# Results for crystals that contain tellurium: minimum direct gaps

We calculate the minimum direct gaps of 6 crystals that contain tellurium with LDA+SOC in GPAW, and the table below gives the results. We relax the crystal structures with rev-vdW-DF2 before these calculations. We take the mean atomic mass from the formula, not from the calculations.

```
crystal     structure  mean atomic mass (u)  minimum direct gap (eV)
WMoTe4          P-6m2                 131.7                     0.66
MoTe2        P6_3/mmc                 117.0                     0.93
WMo3Te5Se3       P3m1                 112.2                     0.67
GeTe             Cmcm                 100.1                     0.52
Zn2GeTe3         P3m1                  97.7                     0.61
Ge4TeSe2S          Pm                  76.0                     0.55
```

MoTe2 has the largest minimum direct gap in the table, 0.93 eV, and GeTe has the smallest minimum direct gap, 0.52 eV. As a tendency, the table pairs a higher mean atomic mass with a larger minimum direct gap. WMoTe4 and MoTe2 go against this tendency. The mean atomic mass of WMoTe4 is higher (131.7 u against 117.0 u), yet its minimum direct gap is smaller (0.66 eV against 0.93 eV). Among the crystals that contain molybdenum, 3 in all, the mean minimum direct gap is 0.75 eV. For the rest it is 0.56 eV.